## The density of states near the Fermi level and defect formation energy of carbon interstitials

We computed the density of states near the Fermi level and defect formation energy of 10 carbon interstitials at the PBEsol level in VASP 6.6.1, and the table gathers the values.

```
crystal  crystal structure                            defect  DOS within 0.4 eV of the Fermi level (states/eV per atom)  defect formation energy (eV)
MnPt8               I4/mmm  C interstitial, cell of 28 atoms                                                      1.048                          2.15
Ir                     fcc  C interstitial, cell of 28 atoms                                                      0.903                          2.83
Nb5Te4                I4/m  C interstitial, cell of 28 atoms                                                      0.616                          1.72
NiPdP                P-62m  C interstitial, cell of 28 atoms                                                      0.535                          4.16
TaC                 P6_3mc  C interstitial, cell of 37 atoms                                                      0.378                          1.58
VB2                 P6/mmm  C interstitial, cell of 25 atoms                                                      0.360                          5.85
Al2Pt         antifluorite  C interstitial, cell of 25 atoms                                                      0.320                          2.94
Ge3C                P6_3mc  C interstitial, cell of 33 atoms                                                      0.236                          0.31
Si3C                  P3m1  C interstitial, cell of 37 atoms                                                      0.218                          1.03
Ge7C                  C2/m  C interstitial, cell of 33 atoms                                                      0.183                          2.69
```

At the top end of the defect formation energy values sits the C interstitial in VB2 with 5.85 eV. At the bottom end is the C interstitial in Ge3C with 0.31 eV. The density of states near the Fermi level and the defect formation energy vary largely independently of each other across the table. Splitting the table, we find a mean defect formation energy of 1.40 eV for the 4 crystals that contain carbon and of 3.27 eV for all others.